Computed band gap and density for crystals that contain lithium

Using VASP at the MS-B86bl level, we calculated the band gap and density of 8 crystals that contain lithium. The table summarizes the results.

| crystal | band gap (eV) | density (g/cm³) |
|---|---|---|
| LiInSe2 (I4_1/amd) | 0.74 | 5.1 |
| Li2InSbSe4 (I-4m2) | 0.00 | 5.2 |
| LiNbSe3 (R3c) | 0.86 | 4.9 |
| LiAlSe2 (I-42d) | 3.60 | 3.3 |
| LiSbSe2 (I4_1/amd) | 0.00 | 5.1 |
| LiNbO3 (R3c) | 3.91 | 4.5 |
| LiAlO2 (I-42d) | 5.48 | 2.6 |
| LiAlTe2 (I-42d) | 2.83 | 3.9 |

In most cases, the band gap is smaller where the density is higher. Compared with LiAlSe2, LiNbO3 has a higher density, 4.5 g/cm³ against 3.3 g/cm³, and nevertheless a larger band gap, 3.91 eV against 3.60 eV. Crystals that contain aluminium, 3 in number, average 3.3 g/cm³ in density, while the rest average 5.0 g/cm³.